We calculated the distance to the site's neighbours, substitution energy and change in volume per atom of 8 point defects in crystals that contain silicon. The method was PET-MAD-S 1.6, and the runs were done in UPET 0.3.1.

| crystal | crystal structure | defect | mean distance to neighbours (Å) | substitution energy (eV) | change in volume (%) |
|---|---|---|---|---|---|
| NbSi4C5 | Imm2 | P-doped, cell of 50 atoms | 2.1835 | 1.099 | 2.180 |
| Y5Si3 | P6_3/mcm | In-doped, cell of 32 atoms | 3.2756 | 0.772 | 1.476 |
| NbSi2 | P6_422 | Zr-doped, cell of 27 atoms | 2.7539 | 0.157 | 1.450 |
| SrAuSi3 | I4mm | As-doped, cell of 25 atoms | 2.6790 | -0.061 | 1.437 |
| Si7Ge5 | Cm | Al-doped, cell of 24 atoms | 2.4158 | 0.520 | 0.940 |
| Si5Sn2 | R3m | Sb-doped, cell of 42 atoms | 2.5853 | 0.249 | 0.019 |
| Ru2SiGe | P4/mmm | Al-doped, cell of 32 atoms | 2.6071 | -1.590 | -0.348 |
| Si | diamond | P-doped, cell of 54 atoms | 2.3527 | -0.099 | -0.409 |

In the table, P-doped NbSi4C5 has the highest substitution energy. That value is 1.099 eV. At the other end sits Al-doped Ru2SiGe, with -1.590 eV. Put the change in volume per atom next to the substitution energy. Where the change in volume per atom is larger, the substitution energy is mostly higher as well. Zr-doped NbSi2 and Al-doped Si7Ge5 break the pattern. The change in volume per atom of Zr-doped NbSi2 is larger: 1.450 % against 0.940 %. But its substitution energy is lower: 0.157 eV against 0.520 eV. One more exception involves As-doped SrAuSi3 and Sb-doped Si5Sn2. On change in volume per atom, As-doped SrAuSi3 is ahead with the larger value: 1.437 % against 0.019 %. On substitution energy, though, As-doped SrAuSi3 comes out lower: -0.061 eV against 0.249 eV.

The defects here are neutral. Their energies are for atoms exchanged with the pure elements.